The table lists the net spin moment per atom and density of states near the Fermi level of 6 films with (0001) faces. I calculated all values with PBE in GPAW.

```
crystal        crystal structure                     film  net moment per atom (μB)  DOS within 0.2 eV of the Fermi level (states/eV per atom)
Co5Pd2(0001)                   –  14 Å, Pd at the surface                      1.26                                                        1.0
Co(0001)                     hcp                   14.1 Å                      1.68                                                        0.9
Fe2Co5(0001)                   –  14 Å, Fe at the surface                      1.90                                                        1.2
Co3Cu2(0001)                   –  10 Å, Cu at the surface                      0.99                                                        0.8
V2O3(0001)                  R-3c                    7.2 Å                      0.67                                                        0.6
Mg2MnAu(0001)                  –   8 Å, Mn at the surface                      1.05                                                        0.5
```

Of the crystals in the table, Fe2Co5(0001) has the largest net spin moment per atom, at 1.90 μB, and V2O3(0001) has the smallest net spin moment per atom, at 0.67 μB. Where the density of states near the Fermi level is higher, the net spin moment per atom is mostly larger too. The tendency does not hold for Co5Pd2(0001) and Co(0001). With 1.0 states/eV per atom against 0.9 states/eV per atom, Co5Pd2(0001) has the higher density of states near the Fermi level, but its net spin moment per atom, 1.26 μB, is smaller than that of Co(0001), 1.68 μB.